### Substitution energy and maximum gap near the Fermi level of cadmium-doped crystals

The table lists the substitution energy and maximum gap near the Fermi level of 14 cadmium-doped crystals, all calculated with PBEsol in the unnamed plane-wave code.

| crystal | crystal structure | defect | substitution energy (eV) | max. gap near the Fermi level (eV) |
|---|---|---|---|---|
| ScSbO4 | I-4 | Cd-doped, cell of 48 atoms | 8.5 | 3.13 |
| LaYAl2O6 | R32 | Cd-doped, cell of 40 atoms | 8.2 | 4.39 |
| Sc5GaN6 | C2/m | Cd-doped, cell of 24 atoms | 6.5 | 0.89 |
| Sc2GaN3 | Cmc2_1 | Cd-doped, cell of 36 atoms | 5.7 | 1.37 |
| CaF2 | fluorite | Cd-doped, cell of 48 atoms | 5.4 | 6.17 |
| ScBiSb2Se6 | – | Cd-doped, sheet, cell of 40 atoms | 3.6 | 0.80 |
| Y2ScGaN4 | R3m | Cd-doped, cell of 32 atoms | 2.2 | 0.64 |
| ZnAlGaSe4 | I-4 | Cd-doped, cell of 35 atoms | 1.3 | 1.79 |
| AlGa2In3P6 | C2 | Cd-doped, cell of 36 atoms | 1.0 | 1.12 |
| TiZnO3 | R-3 | Cd-doped, cell of 40 atoms | 0.9 | 3.07 |
| MgZnGeSnO6 | R3 | Cd-doped, cell of 40 atoms | 0.8 | 2.24 |
| KZn2BBr2O3 | R32 | Cd-doped, cell of 63 atoms | 0.8 | 3.59 |
| ZnH4SeN2 | P2_1 | Cd-doped, cell of 32 atoms | 0.4 | 2.22 |
| MgZn3Te4 | Pmm2 | Cd-doped, cell of 32 atoms | 0.1 | 1.34 |

The maximum gap near the Fermi level and the substitution energy show no clear relation in this table. The mean substitution energy is 0.7 eV for the 6 crystals that contain zinc and 5.1 eV for the remaining ones. For Cd-doped ScSbO4 the maximum gap near the Fermi level is 3.13 eV and the substitution energy 8.5 eV. For Cd-doped TiZnO3 the values are 3.07 eV and 0.9 eV, close in the first and clearly different in the second. The substitution energy is highest for Cd-doped ScSbO4 at 8.5 eV and lowest for Cd-doped MgZn3Te4 at 0.1 eV. The pure elements serve as the source and sink of atoms for the defect energies, and the defects carry no charge.